Using VASP with PBE+SOC, we computed the Fermi velocity, lattice parameter a, density of states near the Fermi level and density of 7 crystals of space group I4/mmm. The results are listed in the table.

| crystal | mean Fermi velocity (×10⁵ m/s) | a (Å) | DOS within 0.2 eV of the Fermi level (states/eV per atom) | density (g/cm³) |
|---|---|---|---|---|
| W2Mo | 7.0 | 3.1674 | 0.49 | 16.1 |
| TaW2 | 7.2 | 3.2064 | 0.43 | 18.3 |
| NbW2 | 7.7 | 3.2089 | 0.41 | 15.3 |
| TiGa3 | 5.4 | 3.8011 | 0.38 | 6.7 |
| TiRu3 | 3.3 | 3.8190 | 1.27 | 10.2 |
| TiAl3 | 4.5 | 3.8455 | 0.45 | 3.4 |
| TiIr3 | 3.5 | 3.8802 | 0.76 | 17.7 |

TiIr3 came out with the largest lattice parameter a, 3.8802 Å, and W2Mo with the smallest lattice parameter a, 3.1674 Å. When the crystals were compared, those with a larger lattice parameter a mostly had a lower Fermi velocity.

This did not hold for NbW2 and W2Mo. The lattice parameter a of NbW2 was larger, 3.2089 Å against 3.1674 Å, yet its Fermi velocity was higher, 7.7 ×10⁵ m/s against 7.0 ×10⁵ m/s. For the 4 crystals that contain titanium, the mean lattice parameter a came to 3.8365 Å, compared with 3.1942 Å for all the others. TiGa3 and TiRu3 had almost the same lattice parameter a (3.8011 Å and 3.8190 Å), but their Fermi velocity differed clearly, at 5.4 ×10⁵ m/s and 3.3 ×10⁵ m/s.